The table lists the density, volume per atom and band gap of 9 crystals that contain tellurium. All values were calculated with r2SCAN in VASP.

```json
[
  {"crystal": "Ga4TeSeS2 (Cm)", "density (g/cm³)": 4.70, "volume per atom (Å³)": 24.295, "band gap (eV)": 0.8},
  {"crystal": "Al3Ga2InTe6 (Cm)", "density (g/cm³)": 5.79, "volume per atom (Å³)": 26.298, "band gap (eV)": 0.0},
  {"crystal": "SnPb4TeS4 (R3m)", "density (g/cm³)": 7.21, "volume per atom (Å³)": 27.707, "band gap (eV)": 0.6},
  {"crystal": "Sn4TeSeS2 (P2/m)", "density (g/cm³)": 5.76, "volume per atom (Å³)": 26.853, "band gap (eV)": 0.0},
  {"crystal": "CdCu2SnTeSe3 (Aem2)", "density (g/cm³)": 5.78, "volume per atom (Å³)": 25.950, "band gap (eV)": 0.0},
  {"crystal": "AlCuTe2 (P-4m2)", "density (g/cm³)": 5.25, "volume per atom (Å³)": 27.363, "band gap (eV)": 1.1},
  {"crystal": "NbBiTe4 (P2_1/m)", "density (g/cm³)": 7.15, "volume per atom (Å³)": 31.435, "band gap (eV)": 0.0},
  {"crystal": "KNa3Te2O6 (P-3)", "density (g/cm³)": 3.90, "volume per atom (Å³)": 16.297, "band gap (eV)": 3.9},
  {"crystal": "Sc2GeTe2Se2 (Imm2)", "density (g/cm³)": 5.13, "volume per atom (Å³)": 26.624, "band gap (eV)": 0.6}
]
```

The lowest density belongs to KNa3Te2O6 (3.90 g/cm³). The highest belongs to SnPb4TeS4 (7.21 g/cm³). The volume per atom tends to follow the density. When the density is higher, the volume per atom is mostly larger. Al3Ga2InTe6 and AlCuTe2 break the pattern. The density is 5.79 g/cm³ for Al3Ga2InTe6 and 5.25 g/cm³ for AlCuTe2. The volume per atom is 26.298 Å³ for Al3Ga2InTe6 and 27.363 Å³ for AlCuTe2, so that of Al3Ga2InTe6 is smaller. Density is the mean atomic mass divided by the volume per atom. With mass in u and volume in Å³, the quotient times 1.6605 gives g/cm³. Crystals that contain tin number 3. On average their density is 6.25 g/cm³, against 5.32 g/cm³ for the others.